Calculated lattice parameter c and formation energy of crystals of space group P321 that contain nitrogen

The table below lists the lattice parameter c and formation energy of 8 crystals of space group P321 that contain nitrogen, as calculated with PBEsol in VASP 6.6.1.

| crystal | c (Å) | formation energy (eV/atom) |
|---|---|---|
| TaNbCN | 5.8680 | -0.79 |
| NbMoN2 | 5.7280 | -0.89 |
| Zr3Hf3C4N2 | 5.4217 | -1.16 |
| NbVN2 | 5.5587 | -1.26 |
| TaVN2 | 5.5711 | -1.27 |
| Ta3Nb2VN6 | 5.7487 | -1.34 |
| TaNbN2 | 5.7820 | -1.37 |
| TiNbN2 | 5.6870 | -1.48 |

Of the crystals listed, TaNbCN has the largest lattice parameter c, 5.8680 Å, and Zr3Hf3C4N2 has the smallest lattice parameter c, 5.4217 Å. When the formation energy is compared with the lattice parameter c across the table, no systematic trend emerges.